**Density, formation energy and mean nearest-neighbour distance of crystals of space group P6_3/mmc: calculated values**

Calculations with PET-MAD-S 1.6 in UPET gave the density, formation energy and mean nearest-neighbour distance of 7 crystals of space group P6_3/mmc, which the table reports. The mean atomic mass follows from the chemical formula and is not a result of the calculations.

| crystal | mean atomic mass (u) | density (g/cm³) | formation energy (eV/atom) | mean nearest-neighbour distance (Å) |
|---|---|---|---|---|
| ScRe2 | 139.1 | 13.553 | -0.405 | 2.72 |
| Pd2Si | 80.3 | 9.478 | -0.530 | 2.53 |
| LiAuTe | 110.5 | 7.655 | -0.497 | 2.88 |
| Ca2Sn | 66.3 | 3.684 | -0.753 | 3.26 |
| BeInAs | 66.3 | 5.187 | -0.012 | 2.58 |
| SrAlSn | 77.8 | 4.453 | -0.528 | 2.95 |
| MgSc2 | 38.1 | 2.575 | 0.054 | 3.05 |

Crystals with a higher density tend to have a smaller mean nearest-neighbour distance. ScRe2 and Pd2Si depart from this tendency. The density of ScRe2 is higher (13.553 g/cm³ against 9.478 g/cm³), but its mean nearest-neighbour distance is larger (2.72 Å against 2.53 Å). In the table, the mean nearest-neighbour distance of Ca2Sn (3.26 Å) is the largest, and that of Pd2Si (2.53 Å) the smallest.